The calculations used r2SCAN in VASP and cover 13 point defects in crystals that contain gold. For each, the table gives the outward shift of the neighbours and maximum shift of a host atom.

| crystal | crystal structure | defect | mean outward shift of neighbours (Å) | max. shift of a host atom (Å) |
|---|---|---|---|---|
| RbKAu2 | Heusler | Rb-on-K antisite, cell of 32 atoms | 0.05 | 0.05 |
| Au3Pt | Cu3Au type | Au-on-Pt antisite, cell of 32 atoms | 0.02 | 0.02 |
| SrAuSi3 | I4mm | Si-on-Au antisite, cell of 25 atoms | 0.00 | 0.06 |
| Li2AuGe | F-43m | Au-on-Li antisite (next to 4 Ge and 4 Li), cell of 32 atoms | 0.00 | 0.08 |
| Y3Au3Sb4 | I-43d | Y vacancy, cell of 39 atoms | -0.01 | 0.06 |
| AuPd | R-3m | Pd-on-Au antisite, cell of 32 atoms | -0.02 | 0.02 |
| Nb3Au | Pm-3n | Nb vacancy, cell of 31 atoms | -0.02 | 0.08 |
| Mg5Au | R32 | Au-on-Mg antisite (next to 3 Au and 9 Mg), cell of 24 atoms | -0.04 | 0.28 |
| ZnAu | CsCl type | Zn vacancy, cell of 31 atoms | -0.04 | 0.04 |
| AgAuTe4 | P2/c | Ag vacancy, cell of 23 atoms | -0.06 | 0.18 |
| Al2CuAuO4 | P-6m2 | O vacancy (next to 3 Al and 1 Cu), cell of 31 atoms | -0.09 | 0.34 |
| CaAuAs | P6_3/mmc | As vacancy, cell of 23 atoms | -0.17 | 0.17 |
| Li2CdAu | Heusler | Cd vacancy, cell of 31 atoms | -0.21 | 0.21 |

There is a tendency for the maximum shift of a host atom to be smaller where the outward shift of the neighbours is larger. The Au-on-Li antisite in Li2AuGe and the Zn vacancy in ZnAu run against this tendency. The Au-on-Li antisite in Li2AuGe has the larger outward shift of the neighbours of the two (0.00 Å against -0.04 Å), yet its maximum shift of a host atom is larger (0.08 Å against 0.04 Å).